Mean nearest-neighbour distance, formation energy and density of crystals that contain tantalum

For 8 crystals that contain tantalum I ran SCAN calculations in VASP 6.6.1 to get the mean nearest-neighbour distance, formation energy and density. The values are in the table. I took the mean atomic mass from the formula, not from the calculations.

| crystal | structure | mean nearest-neighbour distance (Å) | formation energy (eV/atom) | density (g/cm³) | mean atomic mass (u) |
|---|---|---|---|---|---|
| TaSbO5 | Amm2 | 1.92 | -2.238 | 6.674 | 54.7 |
| TaV2N3 | R32 | 2.10 | -1.327 | 9.668 | 54.1 |
| TaC | P6_3/mmc | 2.13 | -0.491 | 12.421 | 96.5 |
| MgTaO3 | cubic perovskite | 2.14 | -2.424 | 6.768 | 50.7 |
| ZrTaC2 | P-6 | 2.16 | -0.101 | 9.164 | 74.0 |
| ZrTaCo4Si4 | Cmmm | 2.32 | -0.619 | 8.116 | 62.0 |
| TaAs | WC type | 2.60 | -0.554 | 12.492 | 127.9 |
| Ta3Sb | Pm-3n | 2.70 | -0.169 | 15.333 | 166.2 |

I see a tendency for the mean atomic mass to be higher where the density is higher. I note TaV2N3 as an exception. Against ZrTaCo4Si4, it has the higher density (9.668 g/cm³ against 8.116 g/cm³), while its mean atomic mass is lower (54.1 u against 62.0 u). Why is ZrTaCo4Si4 less dense than TaV2N3 despite the heavier atoms? Its volume per atom is larger: 12.690 Å³ compared with 9.299 Å³. That accounts for it. The density of Ta3Sb, 15.333 g/cm³, is the highest density here, while that of TaSbO5, 6.674 g/cm³, is the lowest density.